We calculated the density and net spin moment per atom of 16 crystals that contain oxygen with LDA, using VASP. The results are collected in the table.

| crystal | structure | density (g/cm³) | net moment per atom (μB) |
|---|---|---|---|
| MnAlBi2O6 | I4/m | 9.12 | 0.39 |
| Ba2TaRuO6 | Fm-3m | 8.51 | 0.05 |
| La2InRuO6 | Fm-3m | 7.73 | 0.06 |
| TaVO4 | Pmn2_1 | 7.71 | 0.28 |
| Hf2TiNbO8 | Cmm2 | 7.55 | 0.07 |
| LaFeO3 | Imma | 7.48 | 0.51 |
| TiAl2BiO6 | P4/mmm | 6.97 | 0.10 |
| TaNbV2O8 | C2/m | 6.60 | 0.30 |
| Fe2O3 | R-3c | 6.46 | 0.00 |
| GeFe2O4 | spinel | 5.79 | 1.14 |
| V4BeCdO8 | F-43m | 5.72 | 0.14 |
| MgCoO2 | Pmmm | 5.46 | 0.00 |
| TiMnZn2O6 | P4/mmm | 5.40 | 0.30 |
| BaMgVO4 | I4mm | 4.90 | 0.08 |
| RbVFeO6 | Imma | 4.30 | 0.24 |
| RbVMnO6 | Imma | 4.26 | 0.11 |

The 4 crystals that contain iron had a mean net spin moment per atom of 0.47 μB, the others one of 0.16 μB. Sorting the crystals by net spin moment per atom did not bring the density into any clear order.

These calculations said nothing about whether each crystal can be made. Some are known only on paper.